We calculated the formation energy, volume per atom and band gap for 9 crystals that contain niobium using HSE06 in VASP 6.6.1, and the results are gathered in the table. Keep in mind that such calculations say nothing about whether each of these crystals can actually be made. Some are known only from calculations.

| crystal | structure | formation energy (eV/atom) | volume per atom (Å³) | band gap (eV) |
|---|---|---|---|---|
| BaCaScNbO6 | R3 | -3.2592 | 13.25 | 4.8 |
| CaNbNO2 | P4mm | -2.3836 | 13.65 | 3.4 |
| SrNbNO2 | P4mm | -2.4185 | 14.00 | 3.1 |
| NaNbO3 | cubic perovskite | -2.6233 | 12.14 | 3.0 |
| NbAg3Te3Se | Ima2 | -0.4143 | 33.19 | 1.8 |
| Nb4Co4SiGe3 | P-43m | -0.4810 | 14.77 | 1.7 |
| Nb2Co2SiGe | P-4m2 | -0.5011 | 14.62 | 1.7 |
| NbRuBi | half-Heusler | -0.2762 | 20.16 | 1.1 |
| TaNbAs2 | Imm2 | -0.8108 | 17.14 | 0.0 |

The volume per atom spans a range from 12.14 Å³ for NaNbO3 up to 33.19 Å³ for NbAg3Te3Se, which mark the smallest and largest values in the set. By and large, the formation energy and the volume per atom rise together here: where the formation energy is higher, the volume per atom is usually larger too. There are exceptions, CaNbNO2 among them. Its formation energy (-2.3836 eV/atom) is higher than that of SrNbNO2 (-2.4185 eV/atom), while its volume per atom (13.65 Å³) is smaller than that of SrNbNO2 (14.00 Å³). A mean volume per atom of 13.26 Å³ is found for the 4 crystals that contain oxygen, against 19.98 Å³ for the remaining ones.